### Films that contain nickel: mean nearest-neighbour distance and surface energy

Below are 13 films that contain nickel with their mean nearest-neighbour distance and surface energy. The values come from calculations with MACE-MPA-0, run in MACE.

| crystal | crystal structure | film | mean nearest-neighbour distance (Å) | surface energy (J/m²) |
|---|---|---|---|---|
| NiRuMo(001) | C2/m | 12.0 Å | 2.57 | 2.9 |
| NiPtW(100) | Imm2 | 4.1 Å | 2.53 | 2.7 |
| FeNiB2(010) | P2_1/m | 7.5 Å | 1.93 | 2.6 |
| CoNiPtRu(110) | P4mm | 3.7 Å | 2.46 | 2.2 |
| Al3CoNi2(10-10) | P-3m1 | 7.0 Å | 2.41 | 1.9 |
| NiPtSiGe(010) | Pmc2_1 | 11.9 Å | 2.37 | 1.5 |
| CoNiSi4(100) | Pmmn | 3.8 Å | 2.31 | 1.5 |
| Zn2NiCu(110) | P4/mmm | 7.7 Å | 2.50 | 1.3 |
| NiPdSi2(110) | Pmm2 | 9.1 Å | 2.38 | 0.9 |
| In2Ni2Au(11-20) | P3m1 | 4.3 Å | 2.58 | 0.8 |
| NiAuSn2(11-20) | P-3m1 | 8.3 Å | 2.62 | 0.8 |
| FeNiS4(110) | P2/m | 5.4 Å | 2.20 | 0.3 |
| Ni3Bi4(001) | C2/m | 5.4 Å | 2.66 | 0.2 |

There is no clear link between the mean nearest-neighbour distance and the surface energy here. The largest value of the surface energy is 2.9 J/m², for NiRuMo(001). The smallest is 0.2 J/m², for Ni3Bi4(001). NiRuMo(001) and In2Ni2Au(11-20) have nearly the same mean nearest-neighbour distance, 2.57 Å and 2.58 Å. Their surface energy differs clearly: 2.9 J/m² against 0.8 J/m².